We ran PBE+D3(BJ) in VASP on 11 crystals of space group P-6m2. What came out is the formation energy and mean nearest-neighbour distance you see in the table. Don't count the mean atomic mass as a result. It comes from the formula alone.

```
crystal     formation energy (eV/atom)  mean nearest-neighbour distance (Å)  mean atomic mass (u)
CdPbTe2                        -0.0841                               2.8962                 143.7
CdPbSe2                        -0.2524                               2.7072                 119.4
MgPbSe2                        -0.6007                               2.6490                  97.4
MgHgSe2                        -0.5540                               2.6227                  95.7
WTeS                           -0.4304                               2.5724                 114.5
TaReW2Se8                      -0.4929                               2.5448                 113.9
ReMoP2Br2                      -0.0827                               2.5158                  84.0
TaMo3Te2S6                     -0.8184                               2.5002                  76.4
W2SeS3                         -0.8400                               2.4402                  90.5
InB2P3                          0.2460                               2.0880                  38.2
InB2N3                          0.1037                               1.7926                  29.7
```

Now compare the mean atomic mass with the mean nearest-neighbour distance. A higher mean atomic mass mostly comes with a larger mean nearest-neighbour distance. But look at WTeS and MgPbSe2. WTeS has the higher mean atomic mass, 114.5 u against 97.4 u. Yet its mean nearest-neighbour distance is smaller: 2.5724 Å against 2.6490 Å.